Calculated formation energy and density for crystals of four elements

We used the unnamed code with PBE to calculate the formation energy and density of 20 crystals of four elements. The table shows what came out.

| crystal | structure | formation energy (eV/atom) | density (g/cm³) |
|---|---|---|---|
| FeCoNiPt | R3m | 0.0163 | 12.079 |
| PdIr3Si2Ge2 | Pm | −0.5193 | 11.928 |
| BaSrPd4Bi4 | C2/m | −0.6053 | 9.055 |
| Fe4NiPtB6 | Amm2 | −0.2477 | 8.881 |
| NbCr2RuN2 | P4mm | −0.2097 | 8.239 |
| Sr8Au5Pt3As8 | Amm2 | −0.9723 | 7.933 |
| HfTiNbO6 | Imm2 | −2.8118 | 7.418 |
| Ni2Pd2Si3Ge | Pm | −0.4341 | 7.178 |
| GdTlTeSe | R3m | −1.2349 | 7.153 |
| ZrTiCr2Fe2 | Amm2 | −0.1656 | 7.125 |
| CaLaCu4Ge4 | C2/m | −0.4675 | 6.626 |
| LaYV2O6 | P4/mmm | −2.7496 | 6.136 |
| ZrHfZn2O6 | P4/mmm | −1.9092 | 5.954 |
| LiTi4CuAg2 | P4mm | −0.0486 | 5.926 |
| GeBi2Te2S2 | Imm2 | −0.1274 | 5.644 |
| NaSc3HgSb4 | P-43m | −0.2991 | 4.591 |
| Ba3CaCl4F4 | I4mm | −3.2504 | 4.061 |
| Si2Sn2Se7S | P1 | −0.3961 | 3.987 |
| Sc2Co2N3Cl3 | P-6m2 | −0.5675 | 3.877 |
| Al2Ga2AsP3 | Amm2 | −0.4973 | 3.483 |

FeCoNiPt comes out with the highest formation energy in the table, 0.0163 eV/atom, while Ba3CaCl4F4 has the lowest, −3.2504 eV/atom. Comparing the formation energy with the density does not show a clear pattern for these crystals. The densities here are likely a little low, since PBE usually gives volumes a little larger than measured.